Using GPAW with PBE, the density of states near the Fermi level and work function were calculated for 14 films with (11-20) faces, and the results are collected below. The structures used here are those obtained from an earlier relaxation with PBEsol.

| crystal | crystal structure | film | DOS within 0.2 eV of the Fermi level (states/eV per atom) | work function (eV) |
|---|---|---|---|---|
| AuPd(11-20) | R-3m | 7.1 Å | 0.7 | 4.89 |
| Be2GaCo4Ge(11-20) | R-3m | 7.7 Å | 0.8 | 4.63 |
| Al2GaCo2(11-20) | P3m1 | 6.0 Å | 0.9 | 4.58 |
| Si3C(11-20) | R3m | 13.2 Å | 0.2 | 4.53 |
| AlAg(11-20) | R-3m | 7.3 Å | 0.3 | 4.37 |
| HfTiSi2(11-20) | R-3m | 7.6 Å | 0.8 | 4.30 |
| TaN(11-20) | WC type | 4.4 Å | 1.0 | 4.17 |
| TaRu(11-20) | R-3m | 8.7 Å | 1.1 | 4.00 |
| CoCu(11-20) | – | 7 Å, Co at the surface | 1.0 | 3.88 |
| Sc5Zr2B14(11-20) | – | 11 Å, Zr at the surface | 0.4 | 3.78 |
| FeCo(11-20) | WC type | 4.8 Å | 1.1 | 3.40 |
| Li2Pt(11-20) | P6/mmm | 8.3 Å | 0.3 | 3.39 |
| BaSi2(11-20) | P6/mmm | 16.4 Å | 0.4 | 3.08 |
| Sr2N(11-20) | R-3m | 5.7 Å | 0.6 | 2.26 |

Averaged over the 4 crystals that contain cobalt, the density of states near the Fermi level is 1.0 states/eV per atom. For the remaining crystals the mean is 0.6 states/eV per atom. Comparing density of states near the Fermi level with work function across the table reveals no clear trend.